## Calculated ionisation energy and minimum direct gap for films with (100) faces

The table below lists the ionisation energy and minimum direct gap of 11 films with (100) faces, all calculated with PBEsol+D3(BJ) in GPAW. We took the crystal structures as relaxed beforehand with PBE.

```
crystal        crystal structure                   film  ionisation energy (eV)  minimum direct gap (eV)
SiO2(100)                      –  8 Å, O at the surface                     8.6                      4.6
Ag2IBr(100)               P4/nmm                  8.6 Å                     5.7                      1.4
MgZnF4(100)              P-42_1m                  9.5 Å                     8.9                      4.5
Al2CO(100)                  Ima2                  7.9 Å                     4.8                      0.3
Cd3TeSeS(100)               Imm2                  8.9 Å                     5.5                      1.2
Si2SO3(100)                    –  8 Å, S at the surface                     4.4                      1.4
Ga3BiAs2(100)              I-4m2                  4.2 Å                     4.3                      0.6
Al4GaP5(100)                 I-4                  8.7 Å                     5.6                      1.0
BiSbSe3(100)                Pnma                 17.4 Å                     5.2                      1.0
SiGeO4(100)                 Cmmm                  6.1 Å                     8.1                      2.9
Al2BN3(100)               Cmc2_1                 13.4 Å                     5.0                      3.0
```

Crystals with a higher ionisation energy mostly have a larger minimum direct gap as well. The tendency does not hold everywhere. Compare Al4GaP5(100) and Si2SO3(100): the ionisation energy is 5.6 eV for Al4GaP5(100) and 4.4 eV for Si2SO3(100), while the minimum direct gap is 1.0 eV for Al4GaP5(100) and 1.4 eV for Si2SO3(100), so the minimum direct gap of Al4GaP5(100) is smaller. Of the crystals in the table, SiO2(100) has the largest minimum direct gap, at 4.6 eV, and Al2CO(100) has the smallest minimum direct gap, at 0.3 eV.